## Crystals that contain oxygen and their band gaps

We look at the band gaps of 14 crystals that contain oxygen. The numbers are calculated, not measured. The method is PBEsol, and the program is GPAW 26.7.0. These calculations use structures that were relaxed with PBE. The column for mean atomic mass comes from the chemical formula alone.

```json
[
  {"crystal": "BeAl2O4", "structure": "Pnma", "mean atomic mass (u)": 18, "band gap (eV)": 6.0},
  {"crystal": "LiNiClO6", "structure": "P312", "mean atomic mass (u)": 22, "band gap (eV)": 1.1},
  {"crystal": "NaYC2O6", "structure": "C2", "mean atomic mass (u)": 23, "band gap (eV)": 4.6},
  {"crystal": "CaZnFe4O8", "structure": "R3m", "mean atomic mass (u)": 33, "band gap (eV)": 0.0},
  {"crystal": "WSi2GeO8", "structure": "Pm", "mean atomic mass (u)": 37, "band gap (eV)": 0.0},
  {"crystal": "AlInO3", "structure": "I4/mcm", "mean atomic mass (u)": 38, "band gap (eV)": 0.7},
  {"crystal": "CaTi2PbO6", "structure": "Pmm2", "mean atomic mass (u)": 44, "band gap (eV)": 2.3},
  {"crystal": "K2NbBiO6", "structure": "Fm-3m", "mean atomic mass (u)": 48, "band gap (eV)": 0.2},
  {"crystal": "TiTaO4", "structure": "P-4m2", "mean atomic mass (u)": 49, "band gap (eV)": 0.0},
  {"crystal": "HfTi2Sn3O9", "structure": "P4mm", "mean atomic mass (u)": 52, "band gap (eV)": 0.9},
  {"crystal": "ScAlBi2O6", "structure": "R3", "mean atomic mass (u)": 59, "band gap (eV)": 2.9},
  {"crystal": "SrHfO3", "structure": "I4/mcm", "mean atomic mass (u)": 63, "band gap (eV)": 4.0},
  {"crystal": "ZrHfW2O8", "structure": "C222", "mean atomic mass (u)": 64, "band gap (eV)": 0.0},
  {"crystal": "BaWO4", "structure": "I4_1/a", "mean atomic mass (u)": 64, "band gap (eV)": 4.4}
]
```

In this table, knowing the band gap of a crystal tells us little about its mean atomic mass. One known trend applies. Band gaps from PBEsol are usually smaller than measured ones.